Calculated volume per atom, formation energy, density and minimum optical phonon frequency for crystals of three elements

For 13 crystals of three elements we have calculated the volume per atom, formation energy, density and minimum optical phonon frequency with SevenNet-l3i5, and the runs were done in SevenNet 0.13.0. The results are tabulated below.

| crystal | structure | volume per atom (Å³) | formation energy (eV/atom) | density (g/cm³) | min. optical phonon at Γ (cm⁻¹) |
|---|---|---|---|---|---|
| CoIrRu2 | I4/mmm | 13.444 | 0.06 | 13.997 | 110.1 |
| Hg4TeSe3 | Cmmm | 25.733 | −0.04 | 9.412 | −81.9 |
| NbSi2C3 | Imm2 | 11.566 | −0.05 | 4.429 | 168.4 |
| Ba3CaSi8 | Cmmm | 24.573 | −0.32 | 3.811 | −77.4 |
| AlInS3 | P6_3/mmc | 21.225 | −0.71 | 3.724 | −26.5 |
| Al3Ni2Ru | P-3m1 | 12.530 | −0.71 | 6.613 | 130.5 |
| Zr3HfS8 | Pmm2 | 21.177 | −1.33 | 4.631 | 46.0 |
| TiCO4 | Pmn2_1 | 13.637 | −1.51 | 2.514 | −747.8 |
| ZnIn2O4 | spinel | 13.284 | −1.52 | 6.411 | 74.4 |
| Zr5TiN6 | P-3m1 | 11.846 | −1.70 | 6.869 | 84.2 |
| TiSnO2 | P-6 | 14.608 | −1.77 | 5.643 | −83.2 |
| ZrPb2O4 | I4/mmm | 16.297 | −1.95 | 8.292 | −110.2 |
| Hf4SO7 | P1 | 12.191 | −3.17 | 9.739 | 78.7 |

By and large, the volume per atom falls as the minimum optical phonon frequency rises. Crystals whose minimum optical phonon frequency is higher tend to have a volume per atom that is smaller. Ba3CaSi8 goes against this: its minimum optical phonon frequency is higher than that of TiCO4 (−77.4 cm⁻¹ against −747.8 cm⁻¹), yet its volume per atom is larger (24.573 Å³ against 13.637 Å³). Nearly matching minimum optical phonon frequency values, −81.9 cm⁻¹ for Hg4TeSe3 and −83.2 cm⁻¹ for TiSnO2, sit alongside a clear difference in volume per atom, 25.733 Å³ against 14.608 Å³. Where the table gives a phonon frequency below zero, read it as imaginary: the structure is not stable in this form.